The table lists the mean nearest-neighbour distance, formation energy and density of 19 crystals of four elements, calculated with PET-OMat-S+D3(BJ) in UPET 0.3.1.

```
crystal,structure,mean nearest-neighbour distance (Å),formation energy (eV/atom),density (g/cm³)
Li6HS2I,C2,2.157,-1.13,2.283
K4PbTeC,R3m,2.947,0.07,2.974
Al3InAs2P2,Pm,2.420,-0.38,3.726
CsRbK2Se6,Cm,2.811,-0.83,3.946
AlInAsP,R3m,2.469,-0.29,4.272
Cs6ZnSnTe6,Cm,3.131,-0.85,4.324
Sc2Al2GaSb5,Cc,2.693,-0.14,4.389
Al2In2Se3S,P3m1,2.528,-0.59,4.454
CsPbBr2Cl,P4/mmm,3.137,-1.62,4.461
ZrTiSe2S2,P3m1,2.531,-1.36,4.684
GaIn3SeS3,Pm,2.487,-0.58,4.752
ScZnCuSe3,Cm,2.434,-0.80,4.863
Sc4Al2InN7,R3m,2.174,-1.53,5.010
Al2Ga2InSb5,R3m,2.675,-0.05,5.050
SbAsTeSe2,R3m,2.783,-0.12,6.160
SiGeSn4C4,I-4,2.097,0.56,6.271
GdScAlN3,Imm2,2.152,-1.55,6.428
YScIn2N4,Pmm2,2.302,-0.93,6.822
SnBi2Sb2Te7,P-3m1,3.069,-0.20,7.130
```

Across these entries, mean nearest-neighbour distance and formation energy vary without a clear connection.